On the volume per atom, bulk modulus and Young's modulus of crystals that contain gallium

In the table that follows, 15 crystals that contain gallium are listed together with their volume per atom, bulk modulus and Young's modulus. These values were not measured but calculated, with MACE-MPA-0 in MACE.

<table>
<tr><th>crystal</th><th>structure</th><th>volume per atom (Å³)</th><th>bulk modulus (GPa)</th><th>Young's modulus (GPa)</th></tr>
<tr><td>CaAlGaTe4</td><td>I222</td><td>32.62</td><td>26</td><td>31.0</td></tr>
<tr><td>AlGa4Sb5</td><td>Imm2</td><td>29.82</td><td>50</td><td>65.5</td></tr>
<tr><td>AlGaInSb2As</td><td>C222</td><td>23.91</td><td>50</td><td>42.8</td></tr>
<tr><td>AlGaTlP3</td><td>Imm2</td><td>22.88</td><td>80</td><td>86.8</td></tr>
<tr><td>Rb6AlGaO6</td><td>Cm</td><td>20.71</td><td>32</td><td>31.4</td></tr>
<tr><td>ScAlGaInS6</td><td>R3</td><td>19.97</td><td>84</td><td>75.3</td></tr>
<tr><td>LiTaGaS4</td><td>Imma</td><td>19.80</td><td>51</td><td>54.3</td></tr>
<tr><td>Li2TaVGa2S8</td><td>C2/m</td><td>19.28</td><td>57</td><td>50.2</td></tr>
<tr><td>Sc2Ga2P3N</td><td>I4/mmm</td><td>16.48</td><td>99</td><td>126.3</td></tr>
<tr><td>GaIr3</td><td>Cu3Au type</td><td>14.62</td><td>295</td><td>288.9</td></tr>
<tr><td>V4GaNi4Si3</td><td>P-43m</td><td>13.79</td><td>152</td><td>155.8</td></tr>
<tr><td>AlGaIn2O4</td><td>P312</td><td>12.93</td><td>129</td><td>166.2</td></tr>
<tr><td>GdGa3O6</td><td>Cm</td><td>12.58</td><td>124</td><td>109.5</td></tr>
<tr><td>Al2GaB3P3N3</td><td>P31m</td><td>11.93</td><td>118</td><td>171.2</td></tr>
<tr><td>GaInN2</td><td>R-3m</td><td>11.30</td><td>185</td><td>235.8</td></tr>
</table>

Crystals with a higher bulk modulus tended to have a higher Young's modulus as well. This did not hold for Li2TaVGa2S8 and AlGa4Sb5. The bulk modulus of Li2TaVGa2S8 was higher (57 GPa against 50 GPa), while its Young's modulus was lower (50.2 GPa against 65.5 GPa). Similarly, V4GaNi4Si3 showed a higher bulk modulus than Al2GaB3P3N3 (152 GPa and 118 GPa, respectively) and nevertheless a Young's modulus that was lower (155.8 GPa and 171.2 GPa). The Young's modulus ranged from 31.0 GPa for CaAlGaTe4 to 288.9 GPa for GaIr3. The 3 crystals that contain nitrogen had a mean Young's modulus of 177.8 GPa, the others one of 96.5 GPa.